The table lists the maximum shift of a host atom and defect formation energy of 10 point defects in crystals that contain aluminium, calculated with PET-MAD-S 1.6 in UPET 0.3.1.

```
crystal     crystal structure                                                                        defect  max. shift of a host atom (Å)  defect formation energy (eV)
TiNbAlC                 P-6m2  Al-on-C antisite, +0.5% biaxial strain in the (0001) plane, cell of 32 atoms                           0.30                           6.5
Ti3AlN4                  P3m1                                     N vacancy (site 3 of 4), cell of 31 atoms                           0.16                           4.8
Al5Ga2InN8              P-42m                             In-on-Al antisite (site 2 of 2), cell of 32 atoms                           0.19                           3.8
HfNbAlC                 P-3m1                                                  Al vacancy, cell of 31 atoms                           0.03                           3.0
AlAuPt10P2               Pmmm                                                   P vacancy, cell of 27 atoms                           0.14                           2.9
Al3CoRhRu                Amm2                                                  Rh vacancy, cell of 23 atoms                           0.08                           2.6
TiTaAl6                P4/mmm                                                  Ta vacancy, cell of 31 atoms                           0.12                           2.1
Al2GaInSe6                 Pm                                             Ga interstitial, cell of 31 atoms                           1.56                           1.6
Al7Cu                    Pmmm                                                  Cu vacancy, cell of 31 atoms                           0.04                           0.7
Al3S4                   Fd-3m                                                   S vacancy, cell of 55 atoms                           2.08                          −0.9
```

At the two ends of the range in maximum shift of a host atom stand the S vacancy in Al3S4, with 2.08 Å, and the Al vacancy in HfNbAlC, with 0.03 Å. The maximum shift of a host atom and the defect formation energy show no evident connection here.

All defects are taken as neutral, and their energies are for atoms exchanged with the pure elements.